Calculated band gap and lattice parameter c of crystals of space group R3c that contain oxygen

Below are 14 crystals of space group R3c that contain oxygen with their band gap and lattice parameter c. The values come from LDA calculations in SIESTA.

| crystal | band gap (eV) | c (Å) |
|---|---|---|
| ScAlO3 | 4.69 | 12.90 |
| AlGaO3 | 4.03 | 13.04 |
| LiTaO3 | 3.70 | 13.61 |
| ScInO3 | 2.82 | 14.25 |
| ZrCdO3 | 2.71 | 14.31 |
| HfCdO3 | 2.57 | 14.16 |
| AlBiO3 | 2.51 | 12.98 |
| ScCrO3 | 1.27 | 13.37 |
| CrSbO3 | 1.10 | 13.14 |
| LiBiO3 | 0.71 | 14.09 |
| NaBiO3 | 0.53 | 14.20 |
| CrBiO3 | 0.47 | 12.84 |
| TiCrO3 | 0.00 | 13.83 |
| TiAlO3 | 0.00 | 13.15 |

At 14.31 Å, the lattice parameter c of ZrCdO3 is the largest in the table. That of CrBiO3, 12.84 Å, is the smallest. The lattice parameter c and the band gap appear unrelated for these crystals.